Crystals that contain iridium: mean nearest-neighbour distance and density

Calculations with LDA in Quantum ESPRESSO 7.5 gave the mean nearest-neighbour distance and density of 8 crystals that contain iridium, which are collected in the table. Mean atomic masses follow from the formulas alone and are not part of the computed results.

```
crystal      structure  mean atomic mass (u)  mean nearest-neighbour distance (Å)  density (g/cm³)
Pt3Ir           P4/mmm                   194                               2.7081           22.240
TaIr3       Cu3Au type                   189                               2.7271           21.930
GaIr         CsCl type                   131                               2.5961           16.147
AgIrRuMo          P3m1                   124                               2.6494           14.273
IrMo3            Pm-3n                   120                               2.5277           13.465
ZrMnIrGe         F-43m                   103                               2.6451           11.976
AlCuIr    half-Heusler                    94                               2.4175           10.792
Al4CuIr         P4/mmm                    61                               2.4858            6.346
```

- Of all entries, TaIr3 has the largest mean nearest-neighbour distance (2.7271 Å) and AlCuIr the smallest (2.4175 Å).
- The data show that a higher density is usually found alongside a larger mean nearest-neighbour distance.
- An exception is found in TaIr3 and Pt3Ir: the mean nearest-neighbour distance of TaIr3 is larger (2.7271 Å against 2.7081 Å), but its density of 21.930 g/cm³ is lower than the 22.240 g/cm³ of Pt3Ir.